### Crystals of space group Cmcm compared by maximum atomic spin moments

This table gives calculated maximum atomic spin moments of 14 crystals of space group Cmcm. The calculations were done with r2SCAN in VASP. All structures were taken from an earlier relaxation with PBE+U. Mean atomic masses are taken from the formulas, not from the calculations.

| crystal | max. spin moment of an atom (μB) | mean atomic mass (u) |
|---|---|---|
| CaMgV2O6 | 0.9 | 26 |
| KTiNiF7 | 1.8 | 28 |
| TiFe2O5 | 4.1 | 30 |
| NiMoO3F2 | 1.8 | 34 |
| CsKCrF5 | 2.8 | 40 |
| Rb2KMn2O4 | 3.5 | 43 |
| CoWO3F2 | 2.8 | 47 |
| Sr4NiCuO6 | 0.8 | 47 |
| Rb3MnNiO4 | 3.6 | 48 |
| Rb3VPdO4 | 1.6 | 53 |
| Rb3FePdO4 | 2.8 | 54 |
| La3FeSnO8 | 4.0 | 55 |
| CoAuO3 | 2.7 | 61 |
| VTlCdO4 | 0.0 | 62 |

- No consistent trend connects the maximum atomic spin moments to the mean atomic masses in this set.
- TiFe2O5 and VTlCdO4 mark the two ends of the range in maximum atomic spin moment, with 4.1 μB and 0.0 μB.
- The 3 crystals that contain vanadium have a mean maximum atomic spin moment of 0.8 μB, the others one of 2.8 μB.